This table gives calculated formation energy, transverse speed of sound, elastic constant C13 and maximum zone-centre phonon frequency without LO shift for 9 crystals of space group P4/mmm. The method is PET-OMat-S, and the program is UPET.

```
crystal   formation energy (eV/atom)  transverse speed of sound (km/s)  C13 (GPa)  max. phonon at Γ, no LO shift (cm⁻¹)
AlCu2W                          0.05                               2.8     146.06                                 292.2
Fe6PtGe                        -0.08                               2.1     128.95                                 271.3
Mn4Fe5Pt                        0.05                               2.5     159.08                                 264.5
Fe3Co2Pt                       -0.09                               2.6     162.34                                 260.3
Mn4Ga5Ni                       -0.19                               2.8      81.04                                 251.8
MnCu3                           0.10                               2.3     110.52                                 248.8
HfZn2Ge                        -0.31                               2.1      60.85                                 199.6
La2ZnPt                        -0.70                               1.3      45.55                                 116.8
Pb2TeS                         -0.41                               1.7      15.05                                  81.5
```

There is a tendency for the transverse speed of sound to be higher in crystals whose maximum zone-centre phonon frequency without LO shift is higher. The tendency does not hold for Fe6PtGe and Mn4Ga5Ni. The maximum zone-centre phonon frequency without LO shift of Fe6PtGe is higher (271.3 cm⁻¹ against 251.8 cm⁻¹), but its transverse speed of sound is lower (2.1 km/s against 2.8 km/s). Averaged over the 3 crystals that contain manganese, the transverse speed of sound is 2.5 km/s. For the remaining crystals it is 2.1 km/s.